**Results for crystals of space group R3: bulk modulus and volume per atom**

We calculate bulk modulus and volume per atom for 7 crystals of space group R3 with PBE, running GPAW 26.7.0, and list the results below.

| crystal | bulk modulus (GPa) | volume per atom (Å³) |
|---|---|---|
| Ba2SrAl3Ge3H3 | 46.89 | 21.141 |
| Al2GaInSe6 | 67.03 | 22.715 |
| SiGe | 67.37 | 19.768 |
| MgCdSn2O6 | 133.42 | 12.489 |
| AlIn3O6 | 165.22 | 11.924 |
| MgZnSi2O6 | 183.95 | 9.247 |
| Co3IrSi3Ge | 210.46 | 12.031 |

The volume per atom and the bulk modulus tend to move in opposite directions: a larger volume per atom usually comes with a lower bulk modulus. Not every pair follows the pattern. For Al2GaInSe6 and Ba2SrAl3Ge3H3, the volumes per atom are 22.715 Å³ and 21.141 Å³, so Al2GaInSe6 has the larger volume per atom, yet the bulk moduli are 67.03 GPa and 46.89 GPa, and the bulk modulus of Al2GaInSe6 is the higher one. For the volume per atom, Al2GaInSe6 leads the table with 22.715 Å³, and MgZnSi2O6 comes last with 9.247 Å³. Mean volume per atom: 11.220 Å³ for the 3 crystals that contain oxygen, 18.914 Å³ for all others. These results do not settle whether all the crystals can be made. A few of them exist only on paper.